The table lists the elastic constant C11 and shear modulus of 8 crystals of three elements, calculated with PBEsol in GPAW 26.7.0. The mean atomic mass in the table is not a calculated result but follows directly from the formula.

```
crystal     structure  C11 (GPa)  mean atomic mass (u)  shear modulus (GPa)
MgZnSe2         P-6m2         85                  61.9                   17
WSiGe          P4/nmm        396                  94.9                  171
Al2CS             R3m        224                  24.5                   59
Hg3TeS2         I-4m2         80                 132.2                   13
PbTiO3           P4mm        248                  60.6                   46
BaCdF4           R-3m         87                  54.3                   13
Sc2ZnPd       Heusler        143                  65.4                   42
LuNiBi   half-Heusler        189                 147.5                   58
```

The shear modulus and the elastic constant C11 tend to rise together: a higher shear modulus usually goes with a higher elastic constant C11. MgZnSe2 goes against this tendency: its shear modulus is higher than that of BaCdF4 (17 GPa against 13 GPa), yet its elastic constant C11 is lower (85 GPa against 87 GPa).